### Table of Debye temperature, Poisson's ratio and Young's modulus for crystals of space group Imm2 that contain oxygen

This entry recorded the Debye temperature, Poisson's ratio and Young's modulus of 9 crystals of space group Imm2 that contain oxygen. All values were calculated at the MACE-MPA-0+D3(BJ) level with MACE.

| crystal | elastic Debye temperature (K) | Poisson's ratio | Young's modulus (GPa) |
|---|---|---|---|
| Si2SnCO8 | 427 | 0.382 | 89 |
| Mg2Zn3O5 | 452 | 0.355 | 116 |
| BaMgMnO3 | 433 | 0.259 | 131 |
| SrSc2TiO6 | 463 | 0.333 | 118 |
| SiGeSn2O8 | 587 | 0.306 | 239 |
| LaYAl2O6 | 659 | 0.255 | 284 |
| SiGe2SnO8 | 712 | 0.265 | 318 |
| Mg4Zn3O7 | 675 | 0.267 | 238 |
| HfTiSn2O8 | 527 | 0.301 | 234 |

Of the crystals listed, SiGe2SnO8 had the highest Debye temperature, 712 K, and Si2SnCO8 had the lowest Debye temperature, 427 K. Crystals with a higher Debye temperature tended to have a higher Young's modulus as well. The tendency did not hold for Mg2Zn3O5 and BaMgMnO3. With a higher Debye temperature (452 K against 433 K), Mg2Zn3O5 nevertheless had the lower Young's modulus of the two (116 GPa against 131 GPa).